### Crystals that contain aluminium, calculated formation energy and density of states near the Fermi level

We calculated formation energy and density of states near the Fermi level for 9 crystals that contain aluminium with PBE, using CP2K. The table gives the results. Mean atomic masses are taken from the formulas, not from the calculations.

| crystal | mean atomic mass (u) | formation energy (eV/atom) | DOS within 0.2 eV of the Fermi level (states/eV per atom) |
|---|---|---|---|
| AlW3 (Immm) | 144.63 | 0.05 | 0.7 |
| Al2In2CoAu (R-3m) | 89.92 | -0.18 | 0.5 |
| Al3Au (P6_3/mmc) | 69.48 | -0.02 | 0.4 |
| Al3NiPt (P3m1) | 66.94 | -0.78 | 0.2 |
| La3Ti3Al2C2 (P4mm) | 63.83 | -0.14 | 0.8 |
| TiTaAl4 (Amm2) | 56.12 | -0.30 | 0.6 |
| ZrAl2Ge (Pmm2) | 54.45 | -0.27 | 0.4 |
| AlNi (CsCl type) | 42.84 | -0.65 | 0.4 |
| Al2B2AsN3 (Pmm2) | 24.07 | -0.49 | 0.2 |

The highest formation energy is found for AlW3 and the lowest formation energy for Al3NiPt, at 0.05 eV/atom and -0.78 eV/atom. A higher formation energy generally goes with a higher density of states near the Fermi level in this set. The trend does not hold for Al3Au and TiTaAl4. With -0.02 eV/atom against -0.30 eV/atom, the formation energy of Al3Au is higher, while its density of states near the Fermi level, 0.4 states/eV per atom against 0.6 states/eV per atom, is lower.